## Films with (001) faces compared by electron affinity, ionisation energy and band gap

Listed below are 19 films with (001) faces with their electron affinity, ionisation energy and band gap, each worked out in VASP with r2SCAN.

| crystal | crystal structure | film | electron affinity (eV) | ionisation energy (eV) | band gap (eV) |
|---|---|---|---|---|---|
| Pb2TeSe(001) | C2/m | 14.5 Å | 3.4 | 4.2 | 0.8 |
| CaCl2(001) | Pnnm | 8.2 Å | 1.6 | 7.5 | 5.9 |
| HfO2(001) | P4_2/mnm | 8.0 Å | 1.7 | 5.4 | 3.8 |
| BaBr2(001) | Pnma | 14.8 Å | 1.6 | 6.6 | 5.0 |
| SnTe(001) | rock salt | 9.4 Å | 3.8 | 4.3 | 0.4 |
| CsCl(001) | rock salt | 3.5 Å | 0.7 | 5.9 | 5.2 |
| MgO(001) | rock salt | 10.5 Å | 1.2 | 5.4 | 4.3 |
| SiGe(001) | C2/c | 7.2 Å, H-capped | 3.5 | 4.7 | 1.2 |
| SrWO4(001) | I4_1/a | 5.9 Å | 2.5 | 7.4 | 4.9 |
| CsI(001) | – | 12 Å, Cs at the surface | 1.1 | 5.7 | 4.5 |
| MgZnO2(001) | I4_1/amd | 8.5 Å | 2.7 | 4.6 | 1.9 |
| SiGe2(001) | C2/c | 16.2 Å, H-capped | 3.5 | 4.6 | 1.0 |
| HfSe2(001) | P2_1/c | 6.6 Å | 4.7 | 6.4 | 1.7 |
| Si3Ge2(001) | C2/m | 16.1 Å, H-capped | 3.7 | 4.8 | 1.2 |
| CdO(001) | rock salt | 7.1 Å | 4.7 | 5.0 | 0.3 |
| Pb4TeSe2S(001) | C2/m | 21.3 Å | 4.3 | 5.2 | 0.9 |
| GaAs(001) | Pa-3 | 10.6 Å | 4.1 | 5.0 | 0.9 |
| MgInBr3(001) | Pnma | 7.6 Å | 2.8 | 6.4 | 3.5 |
| YN(001) | rock salt | 22.1 Å | 2.8 | 3.4 | 0.6 |

If you sort the crystals by band gap, the electron affinity generally falls as you go, if not at every single step. Not all crystals follow this pattern. The band gap is larger for HfSe2(001) (1.7 eV) than for YN(001) (0.6 eV), whereas the electron affinity of HfSe2(001) (4.7 eV) is larger than that of YN(001) (2.8 eV). Taking the 3 crystals that contain selenium on their own, their electron affinity averages 4.1 eV. For the remaining crystals the mean is 2.6 eV.